Using r2SCAN as implemented in the unnamed plane-wave code, we obtain the band gaps of 11 crystals that contain germanium, shown in the table. A relaxation with PBEsol provides the crystal structures used here. Only the mean atomic mass derives from the formula itself, not from the calculations.

| crystal | mean atomic mass (u) | band gap (eV) |
|---|---|---|
| EuAlPtGe2 (Imm2) | 103.9 | 0.00 |
| SiGe2C (P3m1) | 46.3 | 0.00 |
| Co3Mo3Si2GeSn (Pm) | 71.2 | 0.00 |
| Ni3Ir5Ge4 (Pmm2) | 119.0 | 0.00 |
| SiGeSn2 (R3m) | 84.5 | 0.00 |
| Si5Ge3Sn2 (Imm2) | 59.6 | 0.20 |
| Ge4Sn2TeSe5 (P1) | 87.5 | 0.22 |
| GeSe4C (C2/m) | 66.8 | 0.47 |
| Ge3N4 (P31c) | 39.1 | 2.71 |
| ZrSiGe2O8 (Cmm2) | 32.7 | 2.97 |
| ZnGeO3 (R-3) | 37.2 | 3.10 |

The band gap mostly decreases as the mean atomic mass increases: a higher mean atomic mass usually comes with a smaller band gap. Ge4Sn2TeSe5 departs from this trend: its mean atomic mass is higher than that of SiGe2C (87.5 u against 46.3 u), yet its band gap is larger (0.22 eV against 0.00 eV).